The ionisation energy, band gap and electron affinity given here for 9 films that contain antimony are computed values. They come from LDA calculations carried out with SIESTA. The crystal structures were relaxed beforehand with PBEsol.

```
crystal            crystal structure   film  ionisation energy (eV)  band gap (eV)  electron affinity (eV)
Li3SbO4(100)                  I4/mmm  6.2 Å                   6.009          1.376                    4.63
AlIn2Sb3(11-20)                 P3m1  4.5 Å                   4.988          1.227                    3.76
Ga3In2Sb5(11-20)                 R3m  4.4 Å                   4.925          1.064                    3.86
AlGaIn2Sb4(11-20)               P3m1  8.9 Å                   4.935          1.029                    3.91
BaCd2Sb2(10-11)                P-3m1  7.3 Å                   3.805          0.673                    3.13
NaLiSb2Se4(010)                   Cm  8.6 Å                   5.081          0.377                    4.70
B2SbAs(11-20)                    R3m  7.1 Å                   5.207          0.372                    4.83
GaInSbN(11-20)                  P3m1  7.8 Å                   4.642          0.199                    4.44
InSb(110)                zinc blende  6.9 Å                   4.690          0.163                    4.53
```

Crystals with a larger electron affinity tend to have a higher ionisation energy. The trend is not strict. GaInSbN(11-20) and AlIn2Sb3(11-20) run against this trend. GaInSbN(11-20) has the larger electron affinity (4.44 eV against 3.76 eV). Yet its ionisation energy is lower, at 4.642 eV against 4.988 eV. Another exception is found for InSb(110) and AlGaIn2Sb4(11-20). The electron affinity of InSb(110) is larger, at 4.53 eV compared with 3.91 eV for AlGaIn2Sb4(11-20). Yet the ionisation energy of InSb(110) is lower, at 4.690 eV compared with 4.935 eV. The electron affinity of B2SbAs(11-20) is the largest in this set, at 4.83 eV. At the other end, BaCd2Sb2(10-11) has an electron affinity of 3.13 eV.